### Table of formation energy, effective electron mass, band gap and mean nearest-neighbour distance for crystals that contain mercury

For 8 crystals that contain mercury, the formation energy, effective electron mass, band gap and mean nearest-neighbour distance were calculated with rev-vdW-DF2 using VASP 6.6.1, and the results are collected in the table below.

<table>
<tr><th>crystal</th><th>structure</th><th>formation energy (eV/atom)</th><th>electron mass (mₑ)</th><th>band gap (eV)</th><th>mean nearest-neighbour distance (Å)</th></tr>
<tr><td>Hg2SO4</td><td>P2/c</td><td>-1.04</td><td>0.4</td><td>1.84</td><td>1.7006</td></tr>
<tr><td>HgWSeO6</td><td>P-42_1m</td><td>-1.31</td><td>1.1</td><td>2.17</td><td>1.8406</td></tr>
<tr><td>Hg2MoO4</td><td>C2/c</td><td>-1.38</td><td>0.6</td><td>1.57</td><td>1.9234</td></tr>
<tr><td>MgHgO2</td><td>R-3m</td><td>-1.69</td><td>0.5</td><td>1.77</td><td>2.0358</td></tr>
<tr><td>HgAsI2N</td><td>Amm2</td><td>0.18</td><td>0.8</td><td>1.05</td><td>2.3033</td></tr>
<tr><td>HgS</td><td>Pnma</td><td>-0.17</td><td>0.3</td><td>1.27</td><td>2.4028</td></tr>
<tr><td>Hg2ICl</td><td>I4mm</td><td>-0.52</td><td>0.3</td><td>1.45</td><td>2.5997</td></tr>
<tr><td>HgPbSe2</td><td>Cm</td><td>-0.22</td><td>0.7</td><td>0.50</td><td>2.7177</td></tr>
</table>

HgWSeO6 tops the table for band gap with 2.17 eV, while HgPbSe2 comes last with 0.50 eV. Sorting the table by band gap shows the mean nearest-neighbour distance generally decreasing, with some exceptions. The tendency does not hold for Hg2ICl and HgAsI2N. The band gap is 1.45 eV for Hg2ICl and 1.05 eV for HgAsI2N, while the mean nearest-neighbour distance is 2.5997 Å and 2.3033 Å respectively, so the mean nearest-neighbour distance of Hg2ICl is larger. The 4 crystals that contain oxygen have a mean band gap of 1.84 eV, compared with 1.07 eV for the rest.